# The maximum gap near the Fermi level, maximum atomic spin moment and change in volume per atom of point defects in crystals that contain strontium

Calculations with PBE in VASP 6.6.1 have given us the maximum gap near the Fermi level, maximum atomic spin moment and change in volume per atom of 7 point defects in crystals that contain strontium, which are set out in the table below.

\begin{tabular}{lrrrrr}
\hline
crystal & crystal structure & defect & max. gap near the Fermi level (eV) & max. spin moment of an atom (μB) & change in volume (\%) \\
\hline
Ba3SrNb2O9 & P-3m1 & Ge-doped, cell of 30 atoms & 2.85 & 0.191 & -2.1 \\
SrCu2O2 & I4\_1/amd & N-doped, cell of 30 atoms & 1.53 & 0.252 & 0.4 \\
BaSrTi2O6 & Amm2 & 4.17\% P & 1.16 & 0.320 & 5.1 \\
SrZrO3 & cubic perovskite & 8.33\% N & 2.76 & 0.388 & 0.9 \\
KSrCO3F & Amm2 & Bi-doped, +2\% biaxial strain in the (11-20) plane, cell of 28 atoms & 2.60 & 0.414 & -0.8 \\
SrCl2 & fluorite & 6.25\% Se & 4.08 & 0.441 & 1.4 \\
SrTiO3 & cubic perovskite & 25\% V & 1.24 & 0.720 & -1.3 \\
\hline
\end{tabular}

Among these crystals, BaSrTi2O6 with 4.17% P has the largest change in volume per atom, at 5.1 %, while Ge-doped Ba3SrNb2O9 has the smallest, at -2.1 %. The maximum gap near the Fermi level and the change in volume per atom do not appear to be connected in any clear way for these crystals.